For 15 crystals of space group Pmm2, the density of states near the Fermi level, degree of spin polarisation near the Fermi level and net spin moment per atom were calculated with r2SCAN in VASP 6.6.1, and the table gathers the results. The atomic positions and cell shapes were taken from PBEsol relaxations done beforehand. Unlike the other columns, the mean atomic mass comes straight from the formula rather than from the calculations.

```
crystal,mean atomic mass (u),DOS within 0.2 eV of the Fermi level (states/eV per atom),degree of spin polarisation (%),net moment per atom (μB)
GaCuSn2O6,46.67,0.139,73,0.0
TiAlSb2O6,41.44,0.125,68,0.1
TiAlAg6,90.26,0.401,24,0.1
CoNiSi2,43.45,0.240,28,0.1
Al5CoNi2Ru,45.81,0.447,15,0.3
CaTiAsI,72.44,0.260,100,0.5
KVSO,34.52,0.262,100,0.5
KVSeO,46.25,0.257,100,0.5
KVTeO,58.41,0.267,68,0.6
HfFeCoNi,87.99,0.638,54,1.0
Co2NiAg,71.11,0.843,67,1.1
DyZrHf2,152.68,1.076,37,1.3
MnCo2Ni4Pt,75.33,0.911,64,1.3
FeCoNiCu,59.25,0.657,53,1.3
FeCoNi2,58.04,0.578,51,1.5
```

- The largest net spin moment per atom in the table belongs to FeCoNi2, at 1.5 μB, and the smallest net spin moment per atom to GaCuSn2O6, at 0.0 μB.
- In most rows, density of states near the Fermi level and net spin moment per atom move together: a higher density of states near the Fermi level usually comes with a larger net spin moment per atom.
- One pair that goes against it is TiAlAg6 and KVSeO. Although TiAlAg6 has the higher density of states near the Fermi level, 0.401 states/eV per atom compared with 0.257 states/eV per atom, its net spin moment per atom of 0.1 μB is smaller than the 0.5 μB of KVSeO.
- Comparing Co2NiAg with FeCoNi2 gives one more exception. The higher density of states near the Fermi level belongs to Co2NiAg, at 0.843 states/eV per atom against 0.578 states/eV per atom, but its net spin moment per atom of 1.1 μB is still smaller than the 1.5 μB of FeCoNi2.
- The 3 crystals that contain iron have a mean net spin moment per atom of 1.3 μB, against 0.5 μB for the rest.